## A look at outward shift of the neighbours and maximum shift of a host atom across platinum vacancies in crystals that contain platinum

So what's in the table: 15 platinum vacancies in crystals that contain platinum, with outward shift of the neighbours and maximum shift of a host atom for each, worked out using PET-OMAD-S in UPET.

| crystal | crystal structure | defect | mean outward shift of neighbours (Å) | max. shift of a host atom (Å) |
|---|---|---|---|---|
| PdPtS4 | – | Pt vacancy, sheet, cell of 35 atoms | -0.39 | 1.386 |
| BaSrPt2Sb6 | Amm2 | Pt vacancy (site 1 of 2), cell of 29 atoms | -0.10 | 0.653 |
| PtSe2 | – | Pt vacancy, sheet, cell of 35 atoms | -0.15 | 0.587 |
| PtTe | R-3m | Pt vacancy, −1% biaxial strain in the (0001) plane, cell of 27 atoms | -0.43 | 0.500 |
| Pt2SiGe | Pmc2_1 | Pt vacancy (next to 4 Ge, 4 Pt and 2 Si), cell of 31 atoms | -0.09 | 0.263 |
| Pt4SiGe3 | Pm | Pt vacancy (site 3 of 4), cell of 31 atoms | -0.08 | 0.253 |
| PdPtSiGe | Pmc2_1 | Pt vacancy, cell of 31 atoms | -0.08 | 0.247 |
| Ga7Pt3 | Im-3m | Pt vacancy, cell of 39 atoms | -0.14 | 0.186 |
| Ga3Pt5 | Cmmm | Pt vacancy (next to 6 Ga and 7 Pt), cell of 31 atoms | -0.06 | 0.178 |
| ZrPtSi | Pnma | Pt vacancy, cell of 23 atoms | -0.09 | 0.130 |
| PtSn | NiAs type | Pt vacancy, cell of 31 atoms | -0.06 | 0.077 |
| CuPt | R-3m | Pt vacancy, cell of 31 atoms | -0.05 | 0.058 |
| La2ZnPtGe2 | P-6m2 | Pt vacancy, cell of 23 atoms | -0.05 | 0.046 |
| PtRu3 | Cu3Au type | Pt vacancy, cell of 31 atoms | -0.04 | 0.038 |
| Al2Pt | antifluorite | Pt vacancy, cell of 23 atoms | -0.02 | 0.016 |

Crystals with a larger outward shift of the neighbours mostly have a smaller maximum shift of a host atom. One exception is the Pt vacancy in Pt2SiGe against the Pt vacancy in Ga7Pt3: the Pt vacancy in Pt2SiGe has the larger outward shift of the neighbours (-0.09 Å versus -0.14 Å), but its maximum shift of a host atom is larger, 0.263 Å versus 0.186 Å. The largest outward shift of the neighbours in the table belongs to the Pt vacancy in Al2Pt, at -0.02 Å, and the smallest to the Pt vacancy in PtTe, at -0.43 Å.